**Band gap, effective hole mass and effective electron mass calculated for crystals that contain oxygen**

For 7 crystals that contain oxygen, the band gap, effective hole mass and effective electron mass were obtained from WC calculations carried out in PySCF, and the results are compiled below. The geometries used here were obtained from an earlier relaxation with r2SCAN. The values of the mean atomic mass are derived from the composition alone and are not results of the calculations.

| crystal | structure | band gap (eV) | hole mass (mₑ) | mean atomic mass (u) | electron mass (mₑ) |
|---|---|---|---|---|---|
| HfO2 | fluorite | 4.0 | 0.72 | 70 | 0.789 |
| HfGeO3 | R3m | 3.6 | 1.41 | 60 | 0.624 |
| Hf2SiSnO8 | I-4m2 | 3.6 | 2.93 | 53 | 0.571 |
| HfSnO3 | R3m | 2.6 | 0.85 | 69 | 0.377 |
| HfPbO3 | cubic perovskite | 2.4 | 0.45 | 87 | 0.254 |
| HfSnO3 | cubic perovskite | 1.7 | 0.38 | 69 | 0.239 |
| Sr2SiGeO6 | P4/mmm | 1.0 | 0.90 | 37 | 0.227 |

Crystals with a larger effective electron mass tend to show a larger band gap as well.